# Work function and density of states near the Fermi level across films that contain carbon

For 7 films that contain carbon, the work function and density of states near the Fermi level were calculated with r2SCAN+SOC. The calculations were run in the unnamed plane-wave code, and the results are collected in the table below. The geometries used here come from an earlier relaxation with r2SCAN.

```
crystal          crystal structure   film  work function (eV)  DOS within 0.2 eV of the Fermi level (states/eV per atom)
TaC(110)               zinc blende  5.1 Å                3.99                                                       0.30
HfTaNbC3(100)                 Imm2  9.5 Å                3.74                                                       0.30
ZrTa2C3(11-20)               P-3m1  9.6 Å                3.63                                                       0.34
V3Al2WC2(11-20)               P3m1  7.3 Å                3.94                                                       0.54
NbWCN(11-20)                  P3m1  5.8 Å                4.35                                                       0.57
Nb2SbC(11-20)             P6_3/mmc  6.6 Å                4.08                                                       0.63
PaC2(001)                   I4/mmm  9.1 Å                4.34                                                       0.74
```

The work function ranges from 3.63 eV for ZrTa2C3(11-20) to 4.35 eV for NbWCN(11-20). Crystals with a larger work function tend to have a higher density of states near the Fermi level as well. The tendency does not hold for TaC(110) and ZrTa2C3(11-20). Of the two, TaC(110) has the larger work function, at 3.99 eV compared with 3.63 eV. Its density of states near the Fermi level, however, is lower: 0.30 states/eV per atom compared with 0.34 states/eV per atom. Averaged over the 3 crystals that contain tantalum, the work function is 3.79 eV. The remaining crystals average 4.18 eV.